The table lists the density and band gap of 16 crystals of space group P4/mmm that contain oxygen. All values come from calculations with LDA in Quantum ESPRESSO 7.5.

```
crystal	density (g/cm³)	band gap (eV)
Sr2NbMoO6	6.2	0.000
SrCdO2	6.5	0.000
InAuO	11.0	0.000
TaSnPb2O6	10.2	0.000
CdPdO2	8.8	0.000
Sr2TiNbO6	5.7	0.000
La2AlRuO6	7.5	0.000
NbAlPb2O6	8.9	0.735
Ba2ScTaO6	7.3	1.022
ZrTiPb2O6	8.4	1.597
BaZrAl2O6	6.2	1.733
SrZrAl2O6	5.6	1.762
CaZrAl2O6	4.9	1.789
BaCaTi2O6	5.3	1.823
MgZrAl2O6	4.7	1.989
SrCaZr2O6	5.0	3.307
```

The density ranges from 4.7 g/cm³ for MgZrAl2O6 to 11.0 g/cm³ for InAuO. The table shows a tendency for the band gap to be smaller when the density is higher. One exception involves ZrTiPb2O6 and Sr2TiNbO6. The density of ZrTiPb2O6 (8.4 g/cm³) exceeds that of Sr2TiNbO6 (5.7 g/cm³), while its band gap (1.597 eV) is larger than that of Sr2TiNbO6 (0.000 eV). In the series MgZrAl2O6 4.7 g/cm³, CaZrAl2O6 4.9 g/cm³, SrZrAl2O6 5.6 g/cm³, BaZrAl2O6 6.2 g/cm³, one element moves down its group of the periodic table, and the density rises at each step.

LDA usually gives band gaps smaller than the measured values. Volumes from LDA tend to come out slightly smaller than measured ones, which makes the densities slightly too high.